## Table of Debye temperature and volume per atom for crystals that contain tantalum

For 7 crystals that contain tantalum, the Debye temperature and volume per atom below were calculated with PBEsol in ABINIT 10.8.3.

| crystal | structure | elastic Debye temperature (K) | volume per atom (Å³) |
|---|---|---|---|
| TiTaCN | P4/mmm | 695.04 | 10.2 |
| TaC | rock salt | 590.57 | 11.0 |
| ZrTaCN | P4/mmm | 619.31 | 11.4 |
| KTaO3 | cubic perovskite | 607.54 | 12.7 |
| Ta2PbO6 | P-31m | 314.61 | 14.3 |
| TaNbIr6 | Fm-3m | 455.10 | 14.7 |
| TaNbAl6 | Cmmm | 573.85 | 15.6 |

The volume per atom ranges from 10.2 Å³ for TiTaCN to 15.6 Å³ for TaNbAl6. Crystals with a larger volume per atom mostly have a lower Debye temperature. TaNbAl6 runs against this: its volume per atom is larger than that of Ta2PbO6 (15.6 Å³ against 14.3 Å³), but its Debye temperature is higher (573.85 K against 314.61 K). Averaged over the 3 crystals that contain carbon, the volume per atom is 10.9 Å³. The remaining crystals average 14.3 Å³.